Results for films with (010) faces: density of states near the Fermi level, work function and surface energy

Listed below are the calculated density of states near the Fermi level, work function and surface energy of 8 films with (010) faces. All values come from PBE calculations carried out in GPAW.

| crystal | crystal structure | film | DOS within 0.2 eV of the Fermi level (states/eV per atom) | work function (eV) | surface energy (J/m²) |
|---|---|---|---|---|---|
| ZrTa4C5(010) | Immm | 9.0 Å | 0.304 | 3.43 | 1.517 |
| ZrHfSi2(010) | P2_1/m | 5.7 Å | 0.404 | 3.76 | 1.792 |
| Nb3WSi8(010) | Immm | 8.1 Å | 0.448 | 4.22 | 1.901 |
| TiAl4W(010) | Amm2 | 7.7 Å | 0.734 | 4.34 | 1.715 |
| W2MoSi6(010) | Fmmm | 7.9 Å | 0.595 | 4.48 | 2.369 |
| CoPdAs(010) | Pnma | 5.5 Å | 0.762 | 4.69 | 1.524 |
| AlMo3(010) | Immm | 4.4 Å | 1.165 | 4.69 | 2.347 |
| CoCuSiGe(010) | Pmn2_1 | 5.6 Å | 0.732 | 4.81 | 1.375 |

- In most cases, the crystals with a larger work function are also those with a higher density of states near the Fermi level.
- The tendency does not hold for every pair. For CoCuSiGe(010), the work function is larger than for CoPdAs(010) (4.81 eV and 4.69 eV), but the density of states near the Fermi level is lower (0.732 states/eV per atom and 0.762 states/eV per atom).
- Among these crystals, the work function of CoCuSiGe(010) is the largest, at 4.81 eV. That of ZrTa4C5(010) is the smallest, at 3.43 eV.